### Crystals of three elements: band gap and maximum zone-centre phonon frequency without LO shift

For 13 crystals of three elements, we calculated the band gap and maximum zone-centre phonon frequency without LO shift with rev-vdW-DF2, running CP2K. Here is what came out. The mean atomic mass in the table follows from the formula alone, so no calculation was needed for it.

| crystal | mean atomic mass (u) | band gap (eV) | max. phonon at Γ, no LO shift (cm⁻¹) |
|---|---|---|---|
| HfSnO4 (Cmmm) | 60.2 | 2.168 | 730.3 |
| SnBrCl (Cmmm) | 78.0 | 1.775 | 207.0 |
| Ca3Te2Se (P-6m2) | 75.7 | 1.562 | 258.0 |
| Pt2SnS6 (P-31m) | 77.9 | 0.945 | 333.1 |
| BaLiSb (P-6m2) | 88.7 | 0.608 | 339.7 |
| GeSb2Se4 (R3m) | 90.3 | 0.330 | 205.1 |
| HfTiC2 (R3m) | 62.6 | 0.309 | 684.2 |
| LiAlTe2 (R3m) | 72.3 | 0.265 | 403.9 |
| NbWTe4 (P-6m2) | 131.2 | 0.000 | 251.5 |
| Ti2PtMo (Heusler) | 96.7 | 0.000 | 265.0 |
| Li2ZnIr (F-43m) | 67.9 | 0.000 | 424.7 |
| GeSeS (P3m1) | 61.2 | 0.000 | 335.6 |
| TiAlC2 (P4/mmm) | 24.7 | 0.000 | 602.0 |

- The maximum zone-centre phonon frequency without LO shift and the band gap don't seem to be connected in any clear way here.
- Splitting the table, we find a mean band gap of 1.629 eV for the 3 crystals that contain tin and 0.307 eV for the others.
- Compare Pt2SnS6 and GeSeS. Their maximum zone-centre phonon frequency without LO shift values, 333.1 cm⁻¹ and 335.6 cm⁻¹, are nearly equal, whereas their band gap values, 0.945 eV and 0.000 eV, are clearly apart.